# Formation energy and band gap of crystals of space group C2, calculated values

The following table reports calculated formation energy and band gap for 7 crystals of space group C2. The calculations were made with PBEsol, and GPAW 26.7.0 was used throughout. The column of mean atomic mass is derived from the chemical formulae rather than from the calculations.

```
crystal,formation energy (eV/atom),mean atomic mass (u),band gap (eV)
TiSiO4,-2.872,23,3.921
Hf3Si2Ge2SnO16,-2.649,46,3.127
WGe3O8,-1.531,44,0.689
HfSn3Se2S6,-0.650,74,0.215
In2Au2Te3O3,-0.475,105,0.000
Al2GaInTe2Se2,-0.320,81,0.000
Si9Pb,0.277,46,0.000
```

The highest formation energy in the table belongs to Si9Pb (0.277 eV/atom). The lowest is that of TiSiO4 (−2.872 eV/atom). The formation energy generally decreases as the band gap increases. Where the band gap is larger, the formation energy is for the most part lower. A mean formation energy of −1.882 eV/atom is found for the 4 crystals that contain oxygen, and one of −0.231 eV/atom for all other crystals in the table. With PBEsol, calculated band gaps generally fall below those found by measurement.